The values below are calculated with PBE in GPAW and cover the distance to the site's neighbours, maximum gap near the Fermi level and change in volume per atom of 11 point defects in crystals that contain magnesium.

```
crystal,crystal structure,defect,mean distance to neighbours (Å),max. gap near the Fermi level (eV),change in volume (%)
MgZnTe2,Cm,25% Ag,2.783,1.339,-1.04
Mg2Zn3CdS6,P3m1,16.7% P,2.424,1.010,0.31
Mg6Te5Se,P3m1,20% Bi,2.963,0.232,1.14
Mg2B2O5,P-1,10% N,1.417,3.191,1.50
MgZn2HgSe4,Pmm2,"Cl-doped, cell of 32 atoms",2.822,0.797,1.63
Mg3ZnO4,Pm-3m,"Ag-doped, cell of 32 atoms",2.278,1.357,2.29
MgZn2SeS2,P3m1,"I-doped, +1.5% biaxial strain in the (0001) plane, cell of 24 atoms",2.848,1.560,2.39
MgSiO3,Imm2,25% Al,1.906,4.360,2.69
Mg5ZnSe6,Cmmm,16.7% Br,2.844,0.687,3.89
MgZnW2O8,P2,"Cl-doped, cell of 24 atoms",2.378,2.529,5.95
MgCdSe2,P6_3mc,25% Br,3.008,0.827,12.03
```

The change in volume per atom ranges from -1.04 % for MgZnTe2 with 25% Ag to 12.03 % for MgCdSe2 with 25% Br. The distance to the site's neighbours and the change in volume per atom show no clear relation in this table. Close agreement in distance to the site's neighbours, 2.424 Å for Mg2Zn3CdS6 with 16.7% P and 2.378 Å for Cl-doped MgZnW2O8, comes with a clear difference in change in volume per atom, 0.31 % and 5.95 %.